**Calculated elastic constant C12, elastic constant C33 and shear modulus of crystals that contain molybdenum**

Listed below are 14 crystals that contain molybdenum together with their elastic constant C12, elastic constant C33 and shear modulus, as calculated with PET-MAD-S 1.6+D3(BJ) in UPET.

| crystal | C12 (GPa) | C33 (GPa) | shear modulus (GPa) |
|---|---|---|---|
| CaMoN2 (P6_3/mmc) | 153.61 | 483 | 160.51 |
| ZnMoN2 (P6_3/mmc) | 181.09 | 505 | 136.40 |
| WMoO4 (P-3m1) | 124.70 | 44 | 59.22 |
| Na2ZrMoO6 (R3) | 90.02 | 187 | 57.85 |
| NaLiZrMoO6 (R3) | 54.34 | 180 | 50.88 |
| WMoSe2S2 (P-6m2) | 61.03 | 57 | 44.11 |
| V2MoSiO10 (P-4) | 1.93 | 44 | 39.92 |
| NaLiTiMoO6 (R3) | 62.49 | 195 | 36.69 |
| MoSe2 (R3m) | 26.27 | 40 | 33.81 |
| MoTeSe (P-6m2) | 16.36 | 39 | 29.27 |
| Mo2TeSe2S (R3m) | 25.87 | 41 | 27.45 |
| W2Mo2TeSe7 (P3m1) | 30.43 | 40 | 27.03 |
| Na2TiMoO6 (R3) | 91.23 | 187 | 25.79 |
| WMoTe4 (P-6m2) | 25.80 | 39 | 20.95 |

The shear modulus spans a range from 20.95 GPa for WMoTe4 to 160.51 GPa for CaMoN2. Crystals with a higher shear modulus mostly show a higher elastic constant C33 too, even if a few do not follow this pattern. The tendency breaks down for WMoO4 and NaLiTiMoO6: WMoO4 has the higher shear modulus of the two (59.22 GPa against 36.69 GPa), yet its elastic constant C33 (44 GPa) is lower than that of NaLiTiMoO6 (195 GPa). If we separate out the 4 crystals that contain tellurium, their mean shear modulus comes to 26.18 GPa, while the rest average 64.52 GPa.